## Calculated band gap on the k-point mesh and maximum atomic spin moment for crystals that contain vanadium

The values in the table are computed ones: the band gap on the k-point mesh and maximum atomic spin moment of 13 crystals that contain vanadium, from PBE+U runs in VASP 6.6.1. Gaps under 0.1 eV are given as zero. The mean atomic mass is not a calculated property here. It is taken straight from the composition given by the formula.

```
crystal             gap on the k-point mesh (eV)  mean atomic mass (u)  max. spin moment of an atom (μB)
Ca2VCu2O5 (Cmmm)                             0.0                    34                              1.58
VMn6SbO12 (C2/m)                             0.0                    35                              4.04
Ba4CaV5O15 (P4/m)                            0.1                    43                              1.02
V9FeO15F5 (Amm2)                             0.2                    28                              4.31
Sr3Ca3V5O15 (P1)                             0.7                    34                              1.66
Sc2V3InO9 (P6_3cm)                           1.2                    33                              1.84
Ca6VCo3O12 (C2)                              1.3                    30                              2.67
Ca3Ti2VO9 (Cmcm)                             1.3                    27                              0.97
VHgF5 (C2/c)                                 1.4                    50                              1.89
Sr2VFeO6 (I4/m)                              1.5                    38                              4.26
RbVAlO4 (Cm)                                 1.8                    32                              0.95
NaVPO4 (C2/c)                                2.5                    24                              2.69
BaTa2V2O11 (R-3m)                            2.6                    49                              0.00
```

V9FeO15F5 has the largest maximum atomic spin moment in the table, at 4.31 μB, and BaTa2V2O11 has the smallest maximum atomic spin moment, at 0.00 μB. We looked for a trend between the band gap on the k-point mesh and the maximum atomic spin moment here and found none worth stating.